Table of bulk modulus, c-axis phonon-limited resistivity at 300 K, Drude plasma energy and c-axis product of resistivity and mean free path for crystals of two elements

I ran PBEsol calculations in the unnamed plane-wave code for 8 crystals of two elements and collected their bulk modulus, c-axis phonon-limited resistivity at 300 K, Drude plasma energy and c-axis product of resistivity and mean free path in the table below.

| crystal | structure | bulk modulus (GPa) | c-axis phonon-limited resistivity at 300 K (μΩ cm) | Drude plasma energy (eV) | c-axis product of resistivity and mean free path (×10⁻¹⁶ Ω m²) |
|---|---|---|---|---|---|
| LaI | NiAs type | 51.8 | 60 | 3.0 | 43.0 |
| Al5Mo | R32 | 125.5 | 18 | 4.1 | 17.1 |
| TaW2 | I4/mmm | 283.2 | 4 | 6.9 | 10.7 |
| NbMo | P4/mmm | 229.9 | 7 | 7.4 | 9.0 |
| Re2W3 | R-3m | 346.3 | 16 | 7.9 | 7.5 |
| TaB2 | I4_1/amd | 321.3 | 9 | 8.8 | 6.6 |
| IrRu2 | CdI2 type | 359.3 | 11 | 9.3 | 5.8 |
| Ta3Nb | P4/mmm | 202.0 | 14 | 8.8 | 4.1 |

Sorting the table by Drude plasma energy puts most crystals in a similar order by bulk modulus, so a higher Drude plasma energy usually means a higher bulk modulus. An example against the trend: Ta3Nb has a higher Drude plasma energy than TaW2, 8.8 eV compared with 6.9 eV, and still a lower bulk modulus, 202.0 GPa compared with 283.2 GPa. No crystal in the table exceeds IrRu2 in bulk modulus (359.3 GPa), and none falls below LaI (51.8 GPa).